On the bulk moduli of crystals that contain carbon

We calculated the bulk moduli of 8 crystals that contain carbon with PBE, running the unnamed code, and the values are set out in the table below. The mean atomic mass listed in the table followed from the formula alone, not from the calculations.

| crystal | bulk modulus (GPa) | mean atomic mass (u) |
|---|---|---|
| W2C (P-3m1) | 313 | 126.56 |
| Ta2GaC (P6_3/mmc) | 195 | 110.91 |
| TaC (rock salt) | 324 | 96.48 |
| RuC (R-3m) | 287 | 56.54 |
| V2GeC (P6_3/mmc) | 181 | 46.63 |
| CaC6 (R-3m) | 99 | 16.02 |
| BC5 (I-4m2) | 378 | 11.81 |
| Be2C (antifluorite) | 202 | 10.01 |

Among the crystals of the table, BC5 had the highest bulk modulus, at 378 GPa, and CaC6 the lowest, at 99 GPa. Across these crystals, the bulk modulus did not follow the mean atomic mass in any recognisable way.